Computed Poisson's ratio and elastic constant C33 for a set of crystals of space group P4/mmm

The following table reports the Poisson's ratio and elastic constant C33 of 15 crystals of space group P4/mmm. All values were computed at the MACE-MPA-0 level with MACE.

```
crystal     Poisson's ratio  C33 (GPa)
BaAl2SnO6            0.3953        280
TaAl2Rh              0.3529        191
AlCuPt6              0.3449        286
TiRuPb2O6            0.3324        267
Al4CuPt              0.3297        199
AlInIr6              0.3269        352
KLaHf2Se6            0.3206        118
Hf5CrN6              0.3174        499
Sr2NbPbO6            0.3042        243
NaSb                 0.2999         66
TaNbSiC              0.2916        451
Sr3Ti2RuO9           0.2909        275
ZrHfSiB              0.2792        389
Y3Zn2Ag              0.2713         88
CaTiSO2              0.2583        179
```

In the present data, the Poisson's ratio gives no reliable indication of the elastic constant C33. Comparable values of the Poisson's ratio (0.2916 for TaNbSiC, 0.2909 for Sr3Ti2RuO9) are accompanied by distinctly different values of the elastic constant C33 (451 GPa and 275 GPa). Among the crystals considered, BaAl2SnO6 has the highest Poisson's ratio (0.3953) and CaTiSO2 the lowest (0.2583).